Calculated surface energy and mean nearest-neighbour distance of films that contain phosphorus

For 7 films that contain phosphorus, this entry gives surface energy and mean nearest-neighbour distance as obtained from MACE-MPA-0 calculations in MACE.

| crystal | crystal structure | film | surface energy (J/m²) | mean nearest-neighbour distance (Å) |
|---|---|---|---|---|
| Al2PN(11-20) | R3m | 6.9 Å | 0.64 | 1.976 |
| GaP(110) | zinc blende | 9.7 Å | 0.75 | 2.354 |
| MoP4(001) | C2/c | 5.4 Å | 0.93 | 2.231 |
| Ru2SbP(100) | Pmn2_1 | 4.7 Å | 1.25 | 2.403 |
| TaNbP2(100) | Imm2 | 6.6 Å | 2.10 | 2.485 |
| WP(11-20) | WC type | 6.4 Å | 2.16 | 2.425 |
| TaVP2(100) | Imm2 | 6.4 Å | 2.27 | 2.380 |

The mean nearest-neighbour distance and the surface energy mostly rise together in this table. Compared with TaVP2(100), TaNbP2(100) has a larger mean nearest-neighbour distance, 2.485 Å against 2.380 Å. Even so, its surface energy of 2.10 J/m² is lower than that of TaVP2(100), 2.27 J/m². Of the crystals listed, TaVP2(100) has the highest surface energy, 2.27 J/m², and Al2PN(11-20) the lowest, 0.64 J/m².